Surface energy and work function of films with (100) faces

We calculated the surface energy and work function of 9 films with (100) faces with r2SCAN, using the unnamed plane-wave code, and collected the results in the table.

| crystal | crystal structure | film | surface energy (J/m²) | work function (eV) |
|---|---|---|---|---|
| PaSb2(100) | P4/nmm | 6.4 Å | 1.13 | 3.9 |
| NiPdGe2(100) | Pmn2_1 | 8.8 Å | 1.38 | 4.7 |
| AlCu(100) | C2/m | 8.9 Å | 1.50 | 4.0 |
| TiGe2(100) | Fddd | 8.7 Å | 1.52 | 4.0 |
| TiAu4(100) | I4/m | 12.9 Å | 1.65 | 5.0 |
| ZrTi2O(100) | Cmmm | 9.3 Å | 1.94 | 3.9 |
| Pt3W(100) | I4/mmm | 7.8 Å | 2.42 | 5.4 |
| RuB2(100) | Pmmn | 8.5 Å | 2.69 | 5.1 |
| MgGa2SiN4(100) | I-42m | 4.5 Å | 3.40 | 5.8 |

There is a clear tendency in the table. Crystals whose surface energy is higher usually have a work function that is larger. NiPdGe2(100) and ZrTi2O(100) break the rule: ZrTi2O(100) has a higher surface energy (1.94 J/m² against 1.38 J/m²) and still a smaller work function (3.9 eV against 4.7 eV).